For each of 12 crystals that contain silicon, the minimum direct gap, effective hole mass and formation energy were calculated using PBEsol as implemented in CP2K 2026.2, and the results are collected in the following table.

| crystal | structure | minimum direct gap (eV) | hole mass (mₑ) | formation energy (eV/atom) |
|---|---|---|---|---|
| Hf2SiSnO8 | I-4m2 | 3.433 | 3.10 | -2.7862 |
| Mg4SiSnO8 | F-43m | 3.049 | 3.03 | -2.4347 |
| In2SiSnO7 | Cm | 1.966 | 1.95 | -1.7966 |
| SiO2 | P4_12_12 | 6.044 | 1.90 | -2.7577 |
| TiSi2SnO8 | Immm | 1.837 | 1.67 | -2.4260 |
| TiSiO4 | I4_1md | 1.487 | 1.55 | -2.8590 |
| TiSi2GeO8 | Immm | 1.471 | 1.52 | -2.4995 |
| ZrSiO4 | P2_12_12 | 3.175 | 1.48 | -2.9283 |
| HfSi4C5 | I-4 | 1.922 | 1.24 | -0.1497 |
| Si5PbN8 | R-3m | 1.266 | 1.05 | -0.5422 |
| Si3PbC4 | P3m1 | 1.619 | 0.59 | 0.4278 |
| Zr2PdPtSiGe | Pmm2 | 1.018 | 0.50 | -0.9525 |

The values of minimum direct gap span the interval between 1.018 eV, for Zr2PdPtSiGe, and 6.044 eV, for SiO2. There is a broad tendency for the effective hole mass to increase with the minimum direct gap: entries with a larger minimum direct gap mostly show a larger effective hole mass. ZrSiO4 and TiSi2SnO8 provide a counterexample. The minimum direct gap of ZrSiO4 is larger (3.175 eV against 1.837 eV), but the effective hole mass of ZrSiO4 is smaller (1.48 mₑ against 1.67 mₑ). Averaged over the 8 crystals that contain oxygen, the minimum direct gap is 2.808 eV. For the other crystals the average is 1.456 eV.